# Crystals of space group P3m1, with calculated volume per atom and density

Listed below are 8 crystals of space group P3m1. For each, the volume per atom and density were calculated with r2SCAN, using VASP.

<table>
<tr><th>crystal</th><th>volume per atom (Å³)</th><th>density (g/cm³)</th></tr>
<tr><td>HfTi4NbC6</td><td>10.77</td><td>6.9</td></tr>
<tr><td>GaInN2</td><td>13.51</td><td>6.5</td></tr>
<tr><td>Zn3Hg3TeS5</td><td>24.17</td><td>6.2</td></tr>
<tr><td>Cd3Se2S</td><td>27.74</td><td>5.3</td></tr>
<tr><td>SiGe4Sn3</td><td>26.88</td><td>5.2</td></tr>
<tr><td>Zn3SiSe</td><td>20.38</td><td>4.9</td></tr>
<tr><td>Zn2PI</td><td>26.16</td><td>4.6</td></tr>
<tr><td>Mg4TeSe3</td><td>27.94</td><td>3.4</td></tr>
</table>

Crystals with a larger volume per atom mostly have a lower density. This is a tendency, and exceptions occur. Cd3Se2S and Zn3SiSe form an exception. The volume per atom of Cd3Se2S is 27.74 Å³, against 20.38 Å³ for Zn3SiSe. The density of Cd3Se2S is 5.3 g/cm³, which is higher than the 4.9 g/cm³ of Zn3SiSe. Why is Cd3Se2S denser than Zn3SiSe? Its atoms are heavier on average, 88 u against 61 u. The larger volume per atom of Cd3Se2S does not offset this. Density is mass over volume, so this is the entire reason. Split the table by whether the crystals contain selenium. The 3 that do have a mean density of 4.5 g/cm³. The others average 5.9 g/cm³. The largest value of the density is 6.9 g/cm³, for HfTi4NbC6. The smallest is 3.4 g/cm³, for Mg4TeSe3. The volume per atom is almost equal for Cd3Se2S (27.74 Å³) and Mg4TeSe3 (27.94 Å³). The density is 5.3 g/cm³ for Cd3Se2S and 3.4 g/cm³ for Mg4TeSe3.